### Crystals that contain titanium: Poisson's ratio, Debye temperature, effective electron mass and shear modulus

We ran LDA calculations in GPAW for 10 crystals that contain titanium. The table shows the resulting Poisson's ratio, Debye temperature, effective electron mass and shear modulus.

```
crystal            structure  Poisson's ratio  elastic Debye temperature (K)  electron mass (mₑ)  shear modulus (GPa)
BaSrZrTiO6             F-43m            0.258                            603                0.56                108.2
CaTiO3      cubic perovskite            0.261                            795                0.51                116.8
TiCoP           half-Heusler            0.270                            626                0.56                116.5
TiCoAs          half-Heusler            0.277                            517                0.99                102.0
KScTi2O6               Fm-3m            0.277                            764                0.52                109.5
TiCoBi          half-Heusler            0.313                            324                1.99                 64.3
TiIrSb          half-Heusler            0.331                            320                0.61                 69.5
TiRhAs          half-Heusler            0.351                            371                0.57                 60.8
TiSiC2                 P-4m2            0.366                            597                0.49                 58.4
TiC              zinc blende            0.415                            419                0.54                 32.9
```

Where the Debye temperature is higher, the effective electron mass is usually smaller. TiCoP breaks the pattern when set beside TiSiC2. Its Debye temperature is higher (626 K against 597 K). Its effective electron mass, however, is larger (0.56 mₑ against 0.49 mₑ). The 3 crystals that contain cobalt have a mean effective electron mass of 1.18 mₑ. The others average 0.54 mₑ.